Listed below are 13 crystals of space group Cmc2_1 together with their bulk modulus and volume per atom. These values were obtained from PET-OMat-S calculations in UPET.

```
crystal    bulk modulus (GPa)  volume per atom (Å³)
Li2FeO3                 64.71                 11.14
B3P2N                  198.42                  9.57
PdPt2Te3                95.01                 22.30
Ag2SnTe3                36.12                 34.52
MgZn2Se2S               55.62                 23.49
CrMo2N3                290.69                  9.54
MoCS                   217.37                 11.84
Al2InN3                165.35                 12.20
GaIn2P3                 63.53                 24.41
CsKTe3                  11.68                 44.06
AlIn2N3                138.37                 13.98
CoPt3Si4               178.07                 14.44
Pd3PtGe4               126.69                 16.69
```

The bulk modulus tends to decrease as the volume per atom increases. Crystals whose volume per atom is larger mostly show a lower bulk modulus. The tendency is not followed by CoPt3Si4 and Li2FeO3. Here CoPt3Si4 has the larger volume per atom, 14.44 Å³ compared with 11.14 Å³, while its bulk modulus of 178.07 GPa is higher than the value of 64.71 GPa for Li2FeO3. The bulk modulus ranges from 11.68 GPa for CsKTe3 to 290.69 GPa for CrMo2N3.